# Table of volume per atom and bulk modulus for crystals that contain sulfur

This table contains 9 crystals that contain sulfur with their volume per atom and bulk modulus, calculated with PBEsol in GPAW 26.7.0.

```
crystal     structure  volume per atom (Å³)  bulk modulus (GPa)
Cs2AlGaS4          C2                 30.16                16.5
AlGa2Ag3S6       P31m                 18.29                86.3
AuS         rock salt                 17.57               125.4
Mg2AlCuS4       I-42m                 20.28                71.1
GeSn2Te2S        P3m1                 26.80                44.0
Lu2ZnS4        spinel                 21.82                76.7
AlInS2         Pmn2_1                 21.52                32.4
CdHgTeS          P3m1                 29.43                48.5
LiInS2           P3m1                 22.48                37.5
```

Volume per atom ranges from 17.57 Å³ for AuS to 30.16 Å³ for Cs2AlGaS4. A higher bulk modulus mostly goes with a smaller volume per atom. One exception: bulk modulus is 48.5 GPa for CdHgTeS and 32.4 GPa for AlInS2, while volume per atom is 29.43 Å³ for CdHgTeS and 21.52 Å³ for AlInS2, so the volume per atom of CdHgTeS is larger despite its higher bulk modulus.